We calculated the band gap, effective electron mass and effective hole mass of 8 crystals that contain nitrogen using PBEsol as implemented in PySCF, and the results are collected in the following table. Prior to these calculations, all structures were relaxed with r2SCAN. The mean atomic mass is not a calculated result but follows directly from the chemical formula.

| crystal | structure | mean atomic mass (u) | band gap (eV) | electron mass (mₑ) | hole mass (mₑ) |
|---|---|---|---|---|---|
| InB2PN2 | P3m1 | 33 | 0.339 | 0.2 | 0.30 |
| SiGe4SnN8 | Pm | 39 | 1.983 | 0.3 | 1.37 |
| GaB2PN2 | P3m1 | 25 | 0.695 | 0.4 | 0.37 |
| Sc5GaN6 | P-6m2 | 32 | 0.939 | 0.5 | 0.30 |
| TiZnN2 | P3m1 | 35 | 1.023 | 1.5 | 0.40 |
| Y5GaN6 | P-6m2 | 50 | 0.978 | 0.3 | 0.30 |
| GaB3N4 | P-43m | 20 | 3.643 | 0.5 | 0.67 |
| B3P2N | P3m1 | 18 | 0.790 | 0.4 | 0.31 |

A larger effective hole mass is mostly found in crystals whose band gap is also larger. Not all pairs follow the trend. For Y5GaN6, the band gap is larger than for GaB2PN2 (0.978 eV against 0.695 eV), while the effective hole mass of Y5GaN6 (0.30 mₑ) is smaller than that of GaB2PN2 (0.37 mₑ).